Below are the mean nearest-neighbour distance and band gap of 15 crystals that contain arsenic, as calculated using TM in VASP.

| crystal | structure | mean nearest-neighbour distance (Å) | band gap (eV) |
|---|---|---|---|
| Al2SbAs | P4/mmm | 2.72 | 0.0 |
| Ac2AsH2Br | P-3m1 | 2.72 | 1.4 |
| Ac4AsPH4Br2 | C2/m | 2.70 | 1.5 |
| Sc2AsSe | R-3m | 2.70 | 0.0 |
| Sc2AsS | R-3m | 2.66 | 0.0 |
| MgHgPb2As4 | I-4 | 2.64 | 0.0 |
| Li3As | Fm-3m | 2.61 | 1.3 |
| PtAs | NiAs type | 2.60 | 0.0 |
| SrSiAs2 | I-42d | 2.54 | 0.7 |
| SrBiAsS6 | P312 | 2.46 | 0.1 |
| SrAs2S6 | P-31m | 2.42 | 0.4 |
| MgSiAs2 | I-42d | 2.41 | 1.1 |
| AlIn3As3N | P3m1 | 2.40 | 0.0 |
| Al2GaAs2P | Imm2 | 2.39 | 1.4 |
| Cu3AsSe4 | P-43m | 2.38 | 0.0 |

In this table there is no clear relationship between band gap and mean nearest-neighbour distance.